For 12 selenium vacancies, the table gives the outward shift of the neighbours and defect formation energy. These values come from calculations with SevenNet-l3i5+D3(BJ), carried out in SevenNet.

```
crystal      crystal structure                                                                  defect  mean outward shift of neighbours (Å)  defect formation energy (eV)
HfSe2                CdI2 type  Se vacancy, +1.5% biaxial strain in the (0001) plane, cell of 26 atoms                                  0.33                         0.819
Mo2TeSeS2                 P3m1                                            Se vacancy, cell of 23 atoms                                  0.10                         2.441
As2Se3                    C2/m                              Se vacancy (site 3 of 3), cell of 29 atoms                                  0.05                         0.950
Sn2SeS3                   P3m1                                            Se vacancy, cell of 23 atoms                                  0.03                         1.101
W2Se3S                  Pmn2_1                              Se vacancy (site 3 of 3), cell of 23 atoms                                  0.02                         2.613
WMoSe3S                   P3m1                              Se vacancy (site 3 of 3), cell of 23 atoms                                  0.02                         2.636
ZnCd2TeSe2                  Cm                    Se vacancy (next to 2 Cd and 2 Zn), cell of 35 atoms                                 -0.07                         2.735
Zn2TeSe                    R3m                                            Se vacancy, cell of 27 atoms                                 -0.09                         3.349
GaIn3TeSe3                P3m1                              Se vacancy (site 3 of 3), cell of 31 atoms                                 -0.18                         2.060
GaInSeS                  P-6m2                                            Se vacancy, cell of 31 atoms                                 -0.19                         1.590
MgZn6Te2Se5                R3m                              Se vacancy (site 3 of 5), cell of 41 atoms                                 -0.37                         3.834
Cd6Se5S                     R3                              Se vacancy (site 2 of 3), cell of 23 atoms                                 -0.41                         2.740
```

There is an inverse tendency here: a larger outward shift of the neighbours usually comes with a lower defect formation energy. The Se vacancy in WMoSe3S does not fit this tendency: its outward shift of the neighbours is larger than that of the Se vacancy in GaInSeS (0.02 Å against -0.19 Å), yet its defect formation energy is higher (2.636 eV against 1.590 eV). Likewise, when we compare the Se vacancy in Mo2TeSeS2 with the Se vacancy in Sn2SeS3, the Se vacancy in Mo2TeSeS2 has the larger outward shift of the neighbours of the two, at 0.10 Å versus 0.03 Å, whereas its defect formation energy, 2.441 eV, is higher than that of the Se vacancy in Sn2SeS3, which is 1.101 eV. The defects carry no charge, and the energies assume that atoms are exchanged with the pure elements.